### Minimum direct gaps computed for a set of crystals of space group C2/m

The table lists minimum direct gaps for 9 crystals of space group C2/m, calculated with revTPSS in VASP. Before these calculations, all structures were relaxed with PBE. The mean atomic mass depends only on the formula of a crystal and is therefore not part of the calculated results.

```
crystal    mean atomic mass (u)  minimum direct gap (eV)
RbKLa2Se4                 89.78                      2.5
TiO2                      26.62                      3.0
NaAg4Br5                  85.40                      1.4
Ba2TaBiO6                 76.06                      2.6
CsAuBr3                  113.92                      0.7
YScSi2O7                  27.46                      4.8
RbAuBr3                  104.43                      0.8
Cu7AgO4                   51.39                      0.4
Al2O3                     20.39                      4.8
```

There is a general tendency for a higher mean atomic mass to go with a smaller minimum direct gap. A departure from this pattern is seen for RbKLa2Se4 and Cu7AgO4. Their mean atomic masses are 89.78 u and 51.39 u, so RbKLa2Se4 has the higher mean atomic mass, but the minimum direct gaps are 2.5 eV and 0.4 eV, so the minimum direct gap of RbKLa2Se4 is larger. Of the crystals in the table, 3 contain bromine. Their mean minimum direct gap is 1.0 eV, against 3.0 eV for the others.